Calculated density of states near the Fermi level and distance to the site's neighbours for point defects in crystals that contain germanium

We calculated the density of states near the Fermi level and distance to the site's neighbours of 10 point defects in crystals that contain germanium with r2SCAN, using the unnamed plane-wave code, and collected the results in the table below.

```json
[
  {"crystal": "Si3Ge3Sn2C2", "crystal structure": "Cm", "defect": "B-doped, cell of 30 atoms", "DOS within 0.4 eV of the Fermi level (states/eV per atom)": 0.09, "mean distance to neighbours (Å)": 1.9718},
  {"crystal": "Si7Ge4C", "crystal structure": "Cm", "defect": "8.33% Ga", "DOS within 0.4 eV of the Fermi level (states/eV per atom)": 0.10, "mean distance to neighbours (Å)": 2.3598},
  {"crystal": "Si2Ge5Sn", "crystal structure": "P3m1", "defect": "As-doped, cell of 32 atoms", "DOS within 0.4 eV of the Fermi level (states/eV per atom)": 0.12, "mean distance to neighbours (Å)": 2.5037},
  {"crystal": "W3MoSi4Ge4", "crystal structure": "I4mm", "defect": "12.5% In", "DOS within 0.4 eV of the Fermi level (states/eV per atom)": 0.20, "mean distance to neighbours (Å)": 2.7551},
  {"crystal": "Pt4Si3Ge", "crystal structure": "Pm", "defect": "Sb-doped, cell of 32 atoms", "DOS within 0.4 eV of the Fermi level (states/eV per atom)": 0.25, "mean distance to neighbours (Å)": 2.7597},
  {"crystal": "WGe", "crystal structure": "P2_13", "defect": "12.5% P", "DOS within 0.4 eV of the Fermi level (states/eV per atom)": 0.54, "mean distance to neighbours (Å)": 2.8254},
  {"crystal": "Pd2Pt2Si3Ge", "crystal structure": "Pm", "defect": "8.33% Bi, −1.6% biaxial strain in the (001) plane", "DOS within 0.4 eV of the Fermi level (states/eV per atom)": 0.30, "mean distance to neighbours (Å)": 2.8495},
  {"crystal": "Ti2Si3Ge", "crystal structure": "C222", "defect": "Ga-doped, cell of 24 atoms", "DOS within 0.4 eV of the Fermi level (states/eV per atom)": 0.37, "mean distance to neighbours (Å)": 2.8658},
  {"crystal": "Zr5Ge3", "crystal structure": "P6_3/mcm", "defect": "Ta-doped, cell of 32 atoms", "DOS within 0.4 eV of the Fermi level (states/eV per atom)": 0.53, "mean distance to neighbours (Å)": 3.2231},
  {"crystal": "ThGe2", "crystal structure": "Cmmm", "defect": "10% Ba", "DOS within 0.4 eV of the Fermi level (states/eV per atom)": 0.34, "mean distance to neighbours (Å)": 3.2754}
]
```

Among these crystals, the distance to the site's neighbours was largest for ThGe2 with 10% Ba, with 3.2754 Å, and smallest for B-doped Si3Ge3Sn2C2, with 1.9718 Å. The density of states near the Fermi level tended to rise with the distance to the site's neighbours. The tendency did not hold for ThGe2 with 10% Ba compared with WGe with 12.5% P: with a larger distance to the site's neighbours (3.2754 Å against 2.8254 Å), ThGe2 with 10% Ba had a lower density of states near the Fermi level, 0.34 states/eV per atom against 0.54 states/eV per atom. A close match in distance to the site's neighbours between WGe with 12.5% P (2.8254 Å) and Pd2Pt2Si3Ge with 8.33% Bi (2.8495 Å) was not reflected in the density of states near the Fermi level, which was 0.54 states/eV per atom and 0.30 states/eV per atom, respectively.